# Point defects in crystals that contain sodium compared by maximum atomic spin moment and gap between filled and empty levels

Here are 10 point defects in crystals that contain sodium with their maximum atomic spin moment and gap between filled and empty levels, all calculated with PBEsol in GPAW 26.7.0. For the structures, I rely on relaxations done with PBE before the present calculations.

```
crystal       crystal structure                                                                 defect  max. spin moment of an atom (μB)  gap between filled and empty levels (eV)
NaAuF4                   I4/mcm                                             Sn-doped, cell of 24 atoms                               0.6                                      0.56
Na2CuAgO4                   P-1                                              N-doped, cell of 24 atoms                               0.3                                      0.55
K2NaCl3                   P-3m1                                             Pb-doped, cell of 24 atoms                               0.2                                      0.48
NaLiSi2Ge2N6                 Cm                                                                16.7% C                               0.2                                      0.45
Rb3NaMg4F12               Im-3m                                      Cu interstitial, cell of 41 atoms                               0.2                                      0.41
Na2HCl                     C2/m  Se-doped, +0.5% biaxial strain in the (10-10) plane, cell of 36 atoms                               0.3                                      0.11
NaLi7O4                   P-43m                                             Cd-doped, cell of 48 atoms                               0.1                                      0.07
Cs2NaYF6                  Fm-3m                                                                16.7% S                               0.5                                      0.00
Na2CaOF2                 P4/mmm                                           Ca vacancy, cell of 23 atoms                               0.3                                      0.00
Na4Br3Cl                  Pm-3m                                                               16.7% Te                               0.3                                      0.00
```

The gap between filled and empty levels tells you little about the maximum atomic spin moment here. The two show no clear link in this table. The gap between filled and empty levels hardly separates Sn-doped NaAuF4 (0.56 eV) from N-doped Na2CuAgO4 (0.55 eV), while the maximum atomic spin moment does: 0.6 μB for Sn-doped NaAuF4, 0.3 μB for N-doped Na2CuAgO4.